### Calculated band gaps of crystals of space group Cmmm that contain silicon

We calculated the band gaps of 7 crystals of space group Cmmm that contain silicon with WC, using GPAW, and the results are listed below. Structure relaxation was done beforehand, using PBEsol. The mean atomic mass does not come out of the calculations but follows from the chemical formula.

```
crystal	mean atomic mass (u)	band gap (eV)
ZrSiGe2O8	32.71	2.1
SiGe2SnO8	35.00	1.7
SiGeSn2O8	38.84	1.4
HfSiGe2O8	39.99	2.2
SiGe2PbO8	42.38	0.7
ZrNbNi4Si4	53.12	0.0
ZrHfNi4Si4	61.68	0.0
```

On the whole, a larger band gap goes with a lower mean atomic mass in this table. Expect some exceptions. The tendency does not hold for HfSiGe2O8 and SiGe2SnO8. The band gap of HfSiGe2O8 is 2.2 eV and that of SiGe2SnO8 is 1.7 eV, but the mean atomic mass of HfSiGe2O8 (39.99 u) is higher than that of SiGe2SnO8 (35.00 u). Averaged over the 3 crystals that contain zirconium, the band gap is 0.7 eV, compared with 1.5 eV for the rest. Measured band gaps are usually larger than those calculated with WC.